Results for crystals that contain aluminium: mean nearest-neighbour distance and band gap

The table below lists mean nearest-neighbour distance and band gap for 18 crystals that contain aluminium, all calculated with BLYP in SIESTA 5.4.2. A word of caution: some of these crystals exist only on paper. Calculations of this kind don't show whether all of them can be made.

```
crystal,structure,mean nearest-neighbour distance (Å),band gap (eV)
Al2GaIn3Cu6O12,P-31m,1.9482,0.44
AlNi,CsCl type,2.5415,0.00
AlInCu2F8,Immm,1.9815,0.00
ScAl3C3,P6_3/mmc,2.1006,0.20
TaAl3,Imm2,2.8453,0.00
Al2PN,P3m1,2.0686,0.00
ScAlN2,R-3m,2.1545,0.98
Ti2AlCuO6,R3,1.9226,1.08
HfTiAlCuO6,R3,1.9469,1.13
ZrMn4Al8,I4/mmm,2.5875,0.00
AlInCu2O4,P-3m1,1.9457,0.54
AlCo3,Immm,2.4897,0.00
Sc2AlN3,P-3m1,2.1990,0.58
Al3BiO6,R3,1.9589,2.64
Cr2AlC,P6_3/mmc,2.1662,0.00
TiAl,P4/mmm,2.8540,0.00
AlGa2In3Cu6O12,P-31m,1.9504,0.32
Al2BN3,P6_3mc,1.7473,4.42
```

As a rule, crystals with a larger band gap here have a smaller mean nearest-neighbour distance, though not every pair follows it. The tendency does not hold for Sc2AlN3 and AlInCu2F8. The band gap is 0.58 eV for Sc2AlN3 and 0.00 eV for AlInCu2F8, while the mean nearest-neighbour distance is 2.1990 Å and 1.9815 Å respectively, so the mean nearest-neighbour distance of Sc2AlN3 is larger. The largest mean nearest-neighbour distance in the table belongs to TiAl (2.8540 Å), the smallest to Al2BN3 (1.7473 Å).